## Values of mean nearest-neighbour distance, density of states near the Fermi level and density in crystals that contain sulfur

This table covers 9 crystals that contain sulfur. Their mean nearest-neighbour distance, density of states near the Fermi level and density were obtained from calculations with PBE+D3(BJ) in VASP 6.6.1.

\begin{tabular}{lrrrr}
\hline
crystal & structure & mean nearest-neighbour distance (Å) & DOS within 0.2 eV of the Fermi level (states/eV per atom) & density (g/cm³) \\
\hline
TiSeS & P2/m & 2.45 & 0.244 & 4.6 \\
VSn2Se5S & Cm & 2.50 & 0.307 & 5.6 \\
ZrTaTeS3 & P3m1 & 2.57 & 0.812 & 6.5 \\
Ta2CS2 & R-3m & 2.33 & 0.264 & 9.4 \\
ZrWTeS3 & P3m1 & 2.54 & 0.607 & 6.8 \\
HfTaSnS6 & P3m1 & 2.52 & 0.256 & 5.9 \\
NaLiNbS2 & P3m1 & 2.50 & 0.440 & 3.4 \\
Ge2TeS3 & P3m1 & 2.52 & 0.363 & 4.8 \\
TiMo2Se3S3 & P3m1 & 2.45 & 0.160 & 5.7 \\
\hline
\end{tabular}

The density of states near the Fermi level ranges from 0.160 states/eV per atom for TiMo2Se3S3 to 0.812 states/eV per atom for ZrTaTeS3. In most pairs of crystals, the one whose density of states near the Fermi level is higher also has the larger mean nearest-neighbour distance. One departure from the trend concerns VSn2Se5S and HfTaSnS6. The density of states near the Fermi level is 0.307 states/eV per atom for VSn2Se5S and 0.256 states/eV per atom for HfTaSnS6, while the mean nearest-neighbour distance is 2.50 Å and 2.52 Å respectively, so the mean nearest-neighbour distance of VSn2Se5S is smaller. Of the entries, 3 contain tellurium. Their density of states near the Fermi level averages 0.594 states/eV per atom, against 0.279 states/eV per atom for the others.